We calculated the band gaps of 9 crystals that contain sulfur with r2SCAN0 in VASP 6.6.1, and the table summarizes the results. All structures used here were first relaxed with r2SCAN. Keep in mind that the mean atomic mass is taken from the formula and is not an outcome of the calculations.

| crystal | structure | mean atomic mass (u) | band gap (eV) |
|---|---|---|---|
| LaNbS4 | I4_1/a | 60 | 3.023 |
| Ca2Ag3AuSi2S8 | P2 | 57 | 2.995 |
| NaAgGeS3 | P2_1 | 50 | 3.580 |
| ZnHg3Se2S2 | P3m1 | 111 | 1.254 |
| RbGaS2 | C2/c | 55 | 5.193 |
| Zn4Te2SeS | P-42m | 78 | 2.866 |
| CaIrS2O | Cmcm | 62 | 0.000 |
| NaTlS2 | R-3m | 73 | 2.397 |
| Cd3HgTeSeS2 | Amm2 | 101 | 1.617 |

Crystals with a higher mean atomic mass mostly have a smaller band gap, though this is a tendency and not a strict rule. The trend does not hold for Zn4Te2SeS and CaIrS2O. The mean atomic mass is 78 u for Zn4Te2SeS and 62 u for CaIrS2O, while the band gap is 2.866 eV and 0.000 eV respectively, so the band gap of Zn4Te2SeS is larger. Of all the crystals listed, RbGaS2 has the largest band gap, at 5.193 eV. The smallest value belongs to CaIrS2O, at 0.000 eV.